The table contains 17 crystals of space group Pm together with their longitudinal speed of sound, Debye temperature, band gap and density, which were calculated with PBEsol in VASP 6.6.1.

```
crystal       longitudinal speed of sound (km/s)  elastic Debye temperature (K)  band gap (eV)  density (g/cm³)
Ba3SrBr2N2                                   3.7                         219.80           1.05              5.3
CaY2Te3Se                                    3.7                         227.06           0.32              5.1
Ti2Al3Ag3                                    5.3                         353.18           0.00              6.4
Al4As3P                                      6.2                         401.97           1.55              3.4
AlGa2BP2N2                                   7.6                         607.29           0.00              4.1
Fe2SeS3                                      7.6                         639.45           0.62              5.8
B4PN3                                       13.8                        1498.26           0.70              3.3
Ta2NbSbO10                                   3.2                         267.06           1.84              5.3
PdPt2IrSi4                                   5.3                         369.97           0.00             11.4
ZrSiGeSnO8                                   8.0                         666.87           1.80              5.8
Mg2ZnCdTeSO2                                 3.5                         199.64           0.00              4.7
GaAl3N4                                      9.4                         808.06           3.45              4.0
Ga4As2BrCl                                   3.1                         169.93           0.71              4.2
La2BrCl5                                     3.8                         233.27           3.78              4.2
Al3GaSb3As                                   4.7                         287.72           0.47              4.5
Al2In2SeS3                                   3.8                         263.56           1.34              4.3
Sr3CaBr2N2                                   4.6                         308.40           1.87              4.4
```

- The Debye temperature ranged from 169.93 K for Ga4As2BrCl to 1498.26 K for B4PN3.
- When the crystals were compared, those with a higher Debye temperature mostly also had a higher longitudinal speed of sound.
- This did not hold for Ta2NbSbO10 and Ba3SrBr2N2. The Debye temperature of Ta2NbSbO10 was higher, 267.06 K against 219.80 K, yet its longitudinal speed of sound was lower, 3.2 km/s against 3.7 km/s.
- Splitting the table into the 3 crystals that contain phosphorus and the rest gave a mean Debye temperature of 835.84 K for the first group and 358.14 K for the second.